# Point defects in crystals that contain manganese and their maximum atomic spin moment and density of states near the Fermi level

We worked through 8 point defects in crystals that contain manganese in GPAW, computing the maximum atomic spin moment and density of states near the Fermi level of each with r2SCAN, and the results went into the table below.

| crystal | crystal structure | defect | max. spin moment of an atom (μB) | DOS within 0.4 eV of the Fermi level (states/eV per atom) |
|---|---|---|---|---|
| Mn2Ni5Pt | P4/mmm | 20% Cu | 3.67 | 0.6 |
| MnSi | P2_13 | Si-on-Mn antisite, cell of 32 atoms | 2.16 | 0.5 |
| MnInCu4 | P6_3mc | Mn-on-In antisite, cell of 36 atoms | 4.08 | 0.3 |
| MnPtSb | half-Heusler | Pt vacancy, cell of 23 atoms | 4.08 | 0.3 |
| MnAuSn | half-Heusler | 25% Zn | 4.13 | 0.3 |
| MnAlGe | P4/nmm | Al-on-Ge antisite, cell of 24 atoms | 2.43 | 0.3 |
| MnB2 | P6/mmm | Cu-doped, cell of 24 atoms | 3.15 | 0.2 |
| Ba2MnMoO6 | Fm-3m | 25% Rb | 4.02 | 0.1 |

MnAuSn with 25% Zn stood out with the largest maximum atomic spin moment of the set, 4.13 μB, and the Si-on-Mn antisite in MnSi with the smallest maximum atomic spin moment, 2.16 μB. Between maximum atomic spin moment and density of states near the Fermi level we found no clear relation in this table.